### Calculated degree of spin polarisation near the Fermi level, maximum atomic spin moment and Fermi velocity of crystals that contain palladium

For 10 crystals that contain palladium, the degree of spin polarisation near the Fermi level, maximum atomic spin moment and Fermi velocity were calculated with revPBE in SIESTA. The values are collected in the following table. Structural relaxation preceded these calculations and was performed with PBEsol. The mean atomic mass follows from the chemical formula, so it does not depend on the calculations.

```
crystal,structure,mean atomic mass (u),degree of spin polarisation (%),max. spin moment of an atom (μB),mean Fermi velocity (×10⁵ m/s)
Ni2PdPt,Pmmm,104.72,66.37,0.77,2.60
VPd3,I4/mmm,92.55,39.16,0.79,3.07
CoNiPd,P3m1,74.68,72.83,1.82,3.08
Co2PdPt,Pmmm,104.84,71.03,1.89,3.07
Fe2CoPd,P4/mmm,69.26,58.66,2.85,3.62
FePd,WC type,81.13,71.12,2.88,3.50
Fe2PdPt,Pmmm,103.30,49.73,2.97,4.56
FePd3,Cu3Au type,93.78,46.59,3.38,3.21
MnNiPdGe,F-43m,73.17,15.53,3.79,5.10
Mn2PdPt,Pmmm,102.84,26.02,4.03,6.29
```

The table shows a tendency for the Fermi velocity to be higher in crystals whose maximum atomic spin moment is larger. One counterexample is FePd3, whose maximum atomic spin moment of 3.38 μB is larger than that of Fe2CoPd (2.85 μB). Its Fermi velocity of 3.21 ×10⁵ m/s is nevertheless lower than the 3.62 ×10⁵ m/s found for Fe2CoPd. Among these crystals, Mn2PdPt has the highest Fermi velocity, at 6.29 ×10⁵ m/s, and Ni2PdPt the lowest, at 2.60 ×10⁵ m/s.